The table holds 10 films with (101) faces. It lists their work function and density of states near the Fermi level. Quantum ESPRESSO was used to compute these with PBEsol.

```
crystal        crystal structure                    film  work function (eV)  DOS within 0.2 eV of the Fermi level (states/eV per atom)
Ag3SeO2(101)                   –  8 Å, Se at the surface               5.193                                                        0.4
Ti3H4Cl2(101)                  –  8 Å, Cl at the surface               3.755                                                        0.4
Hf3AlGe2(101)                  –  8 Å, Al at the surface               4.228                                                        0.4
NiRuSi4(101)              P4/mmm                   9.5 Å               5.036                                                        0.5
TiH2(101)                      –   8 Å, H at the surface               4.224                                                        0.5
KFe2As2(101)              I4/mmm                   7.1 Å               3.960                                                        0.8
BaRu2AsP(101)                  –   8 Å, P at the surface               4.065                                                        0.8
TlNi2SeS(101)                  –  7 Å, Se at the surface               4.427                                                        1.0
NiMo(101)                 P4/mmm                   8.6 Å               4.947                                                        1.0
Nb8Ru(101)                     –  9 Å, Nb at the surface               3.771                                                        1.0
```

The work function does not follow the density of states near the Fermi level in any clear way here. The largest work function belongs to Ag3SeO2(101), with 5.193 eV. The smallest belongs to Ti3H4Cl2(101), with 3.755 eV. 3 crystals contain nickel. Their mean work function is 4.803 eV. The mean for the others is 4.171 eV.